Maximum shift of a host atom, outward shift of the neighbours and defect formation energy across point defects in crystals that contain gallium, calculated values

I ran PBE calculations in the unnamed code for 11 point defects in crystals that contain gallium and collected their maximum shift of a host atom, outward shift of the neighbours and defect formation energy in the table below.

| crystal | crystal structure | defect | max. shift of a host atom (Å) | mean outward shift of neighbours (Å) | defect formation energy (eV) |
|---|---|---|---|---|---|
| Y2AlGa2InN6 | P1 | Y vacancy (site 1 of 2), cell of 35 atoms | 0.30 | 0.19 | 8.453 |
| GaCuTe2 | I-42d | Te-on-Cu antisite, cell of 32 atoms | 1.29 | 0.33 | 2.259 |
| Ga5InN6 | P3m1 | N vacancy (site 2 of 6), cell of 47 atoms | 0.23 | -0.05 | 0.985 |
| GaInS3 | R3c | Ga vacancy, cell of 29 atoms | 0.20 | 0.05 | 4.486 |
| AlGaInN3 | Cm | N vacancy (next to 1 Al, 1 Ga and 2 In), cell of 35 atoms | 0.28 | -0.02 | 2.318 |
| Ti2AlGa | Pmmm | Ti vacancy, cell of 31 atoms | 0.10 | -0.03 | 1.742 |
| Al2GaInO6 | R3 | In vacancy, cell of 39 atoms | 0.25 | 0.09 | 7.491 |
| Al2Ga4InSb7 | Cm | Al-on-Sb antisite (site 5 of 7), cell of 28 atoms | 0.16 | -0.12 | 1.606 |
| AlGa5Ru6 | Pmmm | Al-on-Ga antisite (site 1 of 3), cell of 24 atoms | 0.02 | 0.00 | -0.756 |
| Ga2TeS2 | I4_1md | S vacancy, cell of 39 atoms | 1.07 | 0.06 | 2.180 |
| Ga2In2SbAs3 | R3m | Ga-on-As antisite (next to 3 Ga and 1 In), cell of 32 atoms | 0.15 | -0.06 | 1.290 |

- The outward shift of the neighbours ranges from -0.12 Å for the Al-on-Sb antisite in Al2Ga4InSb7 to 0.33 Å for the Te-on-Cu antisite in GaCuTe2.
- Sorting the table by maximum shift of a host atom puts most crystals in a similar order by outward shift of the neighbours, so a larger maximum shift of a host atom usually means a larger outward shift of the neighbours.
- An example against the trend: the N vacancy in Ga5InN6 has a larger maximum shift of a host atom than the Al-on-Ga antisite in AlGa5Ru6, 0.23 Å compared with 0.02 Å, and still a smaller outward shift of the neighbours, -0.05 Å compared with 0.00 Å.